PBEsol calculations in GPAW 26.7.0 gave the lattice parameter b and maximum atomic spin moment listed here for 7 crystals of space group Pmmm that contain ruthenium.

\begin{tabular}{lrr}
\hline
crystal & b (Å) & max. spin moment of an atom (μB) \\
\hline
TiTaCoRu & 4.3011 & 1.2 \\
NbCoAgRu & 3.8807 & 0.8 \\
NbCoNiRu & 3.7111 & 0.7 \\
CoNiPtRu & 3.6977 & 1.3 \\
Fe2PdRu & 3.6269 & 2.2 \\
Co3Cu2Ru & 3.6057 & 1.7 \\
Co3Ni2Ru & 3.5581 & 1.7 \\
\hline
\end{tabular}

A tendency showed between lattice parameter b and maximum atomic spin moment: as one rose, the other mostly fell. The comparison of TiTaCoRu with NbCoNiRu ran the other way. With 4.3011 Å against 3.7111 Å, TiTaCoRu had the larger lattice parameter b, yet its maximum atomic spin moment of 1.2 μB was larger than the 0.7 μB of NbCoNiRu. Of the crystals listed, Fe2PdRu had the largest maximum atomic spin moment, 2.2 μB, and NbCoNiRu the smallest maximum atomic spin moment, 0.7 μB.